The table lists ionisation energy, minimum direct gap and electron affinity for 8 films that contain zirconium. We compute every value with WC, running SIESTA. Before these calculations, we relax the crystal structures with a different method, PBEsol.

\begin{tabular}{lrrrrr}
\hline
crystal & crystal structure & film & ionisation energy (eV) & minimum direct gap (eV) & electron affinity (eV) \\
\hline
ZrO2(001) & – & 8 Å, O at the surface & 7.0 & 3.81 & 3.2 \\
ZrTiO4(010) & Pc & 9.9 Å & 7.5 & 3.65 & 3.9 \\
ZrHfO4(001) & P2\_1 & 15.6 Å & 4.3 & 3.41 & 0.9 \\
Zr3S2O4(001) & – & 8 Å, S at the surface & 6.6 & 1.59 & 5.2 \\
ZrHgS3(11-20) & R-3c & 9.9 Å & 6.1 & 1.06 & 5.0 \\
Zr2N2O(001) & Pnma & 16.8 Å & 4.8 & 0.92 & 4.0 \\
Zr3Se2O4(001) & – & 8 Å, Se at the surface & 5.9 & 0.82 & 5.1 \\
ZrPtGe(110) & half-Heusler & 10.8 Å & 3.7 & 0.22 & 3.5 \\
\hline
\end{tabular}

ZrO2(001) has the largest minimum direct gap in the table, 3.81 eV, and ZrPtGe(110) has the smallest, 0.22 eV. If we compare any two crystals, the one with the larger minimum direct gap most often has the higher ionisation energy as well. ZrHfO4(001) breaks this: its minimum direct gap is 3.41 eV against 1.06 eV for ZrHgS3(11-20), so it has the larger minimum direct gap, yet its ionisation energy of 4.3 eV is lower than the 6.1 eV of ZrHgS3(11-20).